Maximum shift of a host atom, outward shift of the neighbours and density of states near the Fermi level for a set of point defects in crystals that contain antimony

Below are 7 point defects in crystals that contain antimony with their maximum shift of a host atom, outward shift of the neighbours and density of states near the Fermi level. Each value was calculated in VASP 6.6.1 with PBE+D3(BJ).

| crystal | crystal structure | defect | max. shift of a host atom (Å) | mean outward shift of neighbours (Å) | DOS within 0.4 eV of the Fermi level (states/eV per atom) |
|---|---|---|---|---|---|
| TaSbSe2S2 | P-6m2 | S-on-Se antisite, cell of 24 atoms | 0.09 | -0.08 | 0.531 |
| Cd2AuSbTe5 | P3m1 | Te-on-Sb antisite, cell of 36 atoms | 0.20 | 0.05 | 0.437 |
| Sb2AsS2 | C2/m | Sb vacancy (5-fold site), cell of 29 atoms | 0.33 | 0.09 | 0.337 |
| ScSbTeSe2 | R3m | Se-on-Te antisite (next to 3 Sb), cell of 30 atoms | 0.04 | -0.04 | 0.180 |
| BiSb3Te6 | Cm | Bi-on-Sb antisite (site 2 of 3), cell of 30 atoms | 0.08 | 0.05 | 0.177 |
| InBi2SbTe6 | R3m | Te-on-Bi antisite (site 1 of 2), cell of 30 atoms | 0.08 | -0.05 | 0.243 |
| Hg2Sb2Te5 | P-3m1 | Hg-on-Te antisite (next to 6 Hg), cell of 36 atoms | 0.09 | 0.06 | 0.336 |

The S-on-Se antisite in TaSbSe2S2 has the highest density of states near the Fermi level in the table, 0.531 states/eV per atom. The Bi-on-Sb antisite in BiSb3Te6 has the lowest density of states near the Fermi level, 0.177 states/eV per atom. Sorting by density of states near the Fermi level roughly sorts by maximum shift of a host atom too. Crystals with a higher density of states near the Fermi level mostly have a larger maximum shift of a host atom. One exception is the S-on-Se antisite in TaSbSe2S2. It has a higher density of states near the Fermi level than the Sb vacancy in Sb2AsS2 (0.531 states/eV per atom against 0.337 states/eV per atom), but its maximum shift of a host atom is smaller (0.09 Å against 0.33 Å). The Sb vacancy in Sb2AsS2 and the Hg-on-Te antisite in Hg2Sb2Te5 have nearly the same density of states near the Fermi level (0.337 states/eV per atom and 0.336 states/eV per atom). Their maximum shift of a host atom differs clearly: 0.33 Å against 0.09 Å.